Calculations with r2SCAN+rVV10 in the unnamed code gave mean nearest-neighbour distance and band gap for 10 crystals of space group Cmm2, as tabulated below. Unlike the other columns, mean atomic mass follows from the formula alone.

| crystal | mean nearest-neighbour distance (Å) | mean atomic mass (u) | band gap (eV) |
|---|---|---|---|
| Hf2SiSnO8 | 1.911 | 52.65 | 3.62 |
| SiSnPb2O8 | 1.925 | 57.43 | 0.19 |
| W2S3O3 | 1.976 | 63.98 | 0.00 |
| Zr2SiSnO8 | 1.914 | 38.10 | 3.33 |
| AlGa3Bi2As2 | 2.549 | 100.49 | 0.00 |
| WMoTe4 | 2.719 | 131.70 | 1.05 |
| Ti2SiSnO8 | 1.864 | 30.88 | 2.08 |
| NbWMo2 | 2.718 | 117.16 | 0.00 |
| SiGe2SnO8 | 1.842 | 35.00 | 2.72 |
| Mo2S3O3 | 1.973 | 42.01 | 0.00 |

Mean nearest-neighbour distance is largest for WMoTe4 (2.719 Å) and smallest for SiGe2SnO8 (1.842 Å). The table shows a tendency for mean atomic mass to be higher where mean nearest-neighbour distance is larger. Zr2SiSnO8 and Hf2SiSnO8 do not fit this pattern. Mean nearest-neighbour distance is larger for Zr2SiSnO8 (1.914 Å against 1.911 Å), while its mean atomic mass is lower (38.10 u against 52.65 u). Replacing one element by the next heavier one in its group shifts mean nearest-neighbour distance without a steady trend: Ti2SiSnO8 1.864 Å, Zr2SiSnO8 1.914 Å, Hf2SiSnO8 1.911 Å.